### Films that contain sulfur: surface energy and work function

For 10 films that contain sulfur, the surface energy and work function were calculated in VASP 6.6.1 with PBEsol. The results are tabulated here.

| crystal | crystal structure | film | surface energy (J/m²) | work function (eV) |
|---|---|---|---|---|
| Ta2S5(010) | Pmmn | 21.9 Å | 0.58 | 5.4 |
| WSO(100) | Cmmm | 6.9 Å | 0.86 | 5.1 |
| Pt3Se4S2(010) | C2/m | 3.7 Å | 0.69 | 5.0 |
| NiSeS(001) | P2_1/c | 8.6 Å | 0.37 | 4.9 |
| Pt2TeS(010) | P2_1/m | 3.8 Å | 0.72 | 4.8 |
| RuSbS(001) | P2_1/c | 5.7 Å | 1.13 | 4.7 |
| Al2CS(11-20) | R3m | 5.2 Å | 1.45 | 4.4 |
| Cs2Pt3Se2S2(110) | Fmm2 | 8.4 Å | 0.84 | 4.2 |
| Ti2SO(010) | Imm2 | 12.2 Å | 1.13 | 3.6 |
| TiVS2(010) | Pmc2_1 | 17.4 Å | 1.83 | 3.0 |

- The largest work function belongs to Ta2S5(010), at 5.4 eV. The smallest work function belongs to TiVS2(010), at 3.0 eV.
- Where the surface energy is higher, the work function is usually smaller.
- WSO(100) runs against this: its surface energy is higher than that of NiSeS(001) (0.86 J/m² against 0.37 J/m²), yet its work function is larger (5.1 eV against 4.9 eV).